Calculations with PET-OMAD-S in UPET 0.3.1 give the mean nearest-neighbour distance and density of the 13 crystals of space group F-43m collected in the table.

```
crystal,mean nearest-neighbour distance (Å),density (g/cm³)
CsLiCrO4,1.9213,3.19
CsRbW4S12,2.5109,4.63
Y4MgZnSe8,2.6125,4.77
CsRbSnI6,3.1321,4.81
LiIn5Se8,2.6145,5.60
GaInSb2,2.7054,5.63
Li2AgSb,2.8363,5.76
CsRbW4O12,2.0759,6.89
BaSrHfSnO6,2.2231,7.41
BaLaCd4,3.2136,7.53
AlCu2Ag,2.5949,8.08
YScGaAu,2.9875,8.10
LuCu5,2.5632,10.02
```

Looking down the column for density, we find the highest value for LuCu5 (10.02 g/cm³) and the lowest for CsLiCrO4 (3.19 g/cm³). In this table, mean nearest-neighbour distance and density show no clear relation to each other. A similar mean nearest-neighbour distance does not mean a similar density. For Y4MgZnSe8 the values are 2.6125 Å and 4.77 g/cm³, for LuCu5 they are 2.5632 Å and 10.02 g/cm³.